Listed: 6 crystals of space group Fmmm, with their mean nearest-neighbour distance and density from r2SCAN+rVV10 calculations in the unnamed code. The column of mean atomic mass is derived from the formula alone.

| crystal | mean atomic mass (u) | mean nearest-neighbour distance (Å) | density (g/cm³) |
|---|---|---|---|
| Cs2AgAuO2 | 100.44 | 2.3289 | 6.4 |
| Ti3NbMn4 | 57.03 | 2.5686 | 7.2 |
| NiCu3O4 | 39.17 | 1.8808 | 6.3 |
| Ni3CuO4 | 37.95 | 1.8668 | 6.4 |
| Ti3TaMn4 | 68.04 | 2.5702 | 8.6 |
| C | 12.01 | 1.4170 | 2.3 |

The largest mean nearest-neighbour distance belongs to Ti3TaMn4, at 2.5702 Å. The smallest belongs to C, at 1.4170 Å. Crystals with a larger mean nearest-neighbour distance mostly have a higher density as well. Counterexample: NiCu3O4 and Ni3CuO4. Mean nearest-neighbour distance: 1.8808 Å and 1.8668 Å. Density: 6.3 g/cm³ and 6.4 g/cm³. So NiCu3O4 has the larger mean nearest-neighbour distance and yet the lower density.